### Calculated degree of spin polarisation near the Fermi level, maximum atomic spin moment and density of states near the Fermi level of crystals of space group P4mm

We calculated the degree of spin polarisation near the Fermi level, maximum atomic spin moment and density of states near the Fermi level of 8 crystals of space group P4mm with r2SCAN, using VASP. The results are given in the table. The structures used here had been relaxed with PBEsol.

| crystal | degree of spin polarisation (%) | max. spin moment of an atom (μB) | DOS within 0.2 eV of the Fermi level (states/eV per atom) |
|---|---|---|---|
| FeCo2Ni2Pt3 | 64 | 2.991 | 0.87 |
| Fe2Co3Ni3 | 58 | 2.980 | 0.59 |
| MnNi3Pt4 | 57 | 3.872 | 0.99 |
| Ti3Ta2Co4Cu | 36 | 1.579 | 0.64 |
| MnFeNi3Pt3 | 34 | 3.789 | 0.52 |
| Al2CoNi3 | 15 | 1.566 | 0.52 |
| Co3NiPtRu5 | 8 | 1.464 | 1.14 |
| HfTiAg3 | 1 | 0.618 | 0.38 |

Crystals with a higher degree of spin polarisation near the Fermi level mostly have a larger maximum atomic spin moment as well. An exception is FeCo2Ni2Pt3. Its degree of spin polarisation near the Fermi level is higher than that of MnNi3Pt4 (64 % against 57 %), but its maximum atomic spin moment is smaller: 2.991 μB against 3.872 μB. Fe2Co3Ni3 and MnFeNi3Pt3 likewise depart from the trend. Of the two, Fe2Co3Ni3 has the higher degree of spin polarisation near the Fermi level (58 % and 34 %). The maximum atomic spin moment of Fe2Co3Ni3 (2.980 μB) is nonetheless smaller than that of MnFeNi3Pt3 (3.789 μB). For the 3 crystals that contain iron, the mean maximum atomic spin moment is 3.253 μB, against 1.820 μB for the rest.